Crystals of space group Pmm2: Debye temperature, bulk modulus, density and volume per atom

All 9 crystals of space group Pmm2 in the table were run through VASP with PBE to obtain their Debye temperature, bulk modulus, density and volume per atom.

```
crystal       elastic Debye temperature (K)  bulk modulus (GPa)  density (g/cm³)  volume per atom (Å³)
Al4SbAs2P                            376.45                  65              3.5                 24.33
AlGaIn2As2P2                         316.50                  62              4.5                 24.92
ZnSnAsP                              300.94                  59              4.9                 24.71
Zn4Te2SeS                            250.49                  51              5.1                 25.55
GaInSbAs                             236.68                  46              5.3                 29.85
ZnCd3Te2SeS                          188.45                  44              5.3                 30.25
CaCdSeS                              166.11                  41              3.6                 30.64
ZnCdHg2Te4                           152.53                  36              6.5                 34.76
CaCdAsBr                             126.34                  17              3.5                 36.53
```

Al4SbAs2P has the highest Debye temperature of the set, 376.45 K, while the lowest Debye temperature is that of CaCdAsBr, 126.34 K. Ordered by bulk modulus, the crystals fall in exactly the same sequence as when ordered by Debye temperature, with no exceptions. The 3 crystals that contain phosphorus have a mean Debye temperature of 331.30 K, against 186.77 K for the rest.

Slightly too large volumes, and hence slightly too low densities, are usual for PBE.